## Computed volume per atom and density for crystals that contain zirconium

The table gives the volume per atom and density calculated for 10 crystals that contain zirconium. The calculations were performed with VASP 6.6.1 at the PBE level. Unlike the other columns, the mean atomic mass is determined by the composition alone and was not calculated.

| crystal | structure | mean atomic mass (u) | volume per atom (Å³) | density (g/cm³) |
|---|---|---|---|---|
| ZrSnTe4 | F-43m | 120 | 28.9 | 6.9 |
| Zr3NbTe2 | P6mm | 104 | 25.7 | 6.7 |
| Zr3PdSe4 | Pm-3m | 87 | 21.4 | 6.7 |
| Zr3MoC | Pm-3m | 76 | 24.2 | 5.2 |
| YZr2O2 | P-3m1 | 61 | 15.3 | 6.6 |
| Zr2NbN3 | R-3m | 53 | 13.8 | 6.4 |
| ZrC | P6_3/mmc | 52 | 13.5 | 6.3 |
| ZrSiS | P4/nmm | 50 | 17.1 | 4.9 |
| Zr2BN3 | P-3m1 | 39 | 10.1 | 6.4 |
| MgZrH4 | Cmmm | 20 | 8.4 | 4.0 |

A higher mean atomic mass is generally accompanied by a higher density, although the trend is not strict. An exception is found for Zr3MoC and Zr2BN3. The mean atomic mass of Zr3MoC is higher (76 u against 39 u), yet its density is lower (5.2 g/cm³ against 6.4 g/cm³). Although the atoms of Zr3MoC are heavier, Zr3MoC is less dense than Zr2BN3. This is explained by the larger volume per atom of Zr3MoC, 24.2 Å³ against 10.1 Å³, since the density is given by the mean atomic mass divided by the volume per atom. Of all entries, ZrSnTe4 shows the highest density (6.9 g/cm³) and MgZrH4 the lowest (4.0 g/cm³).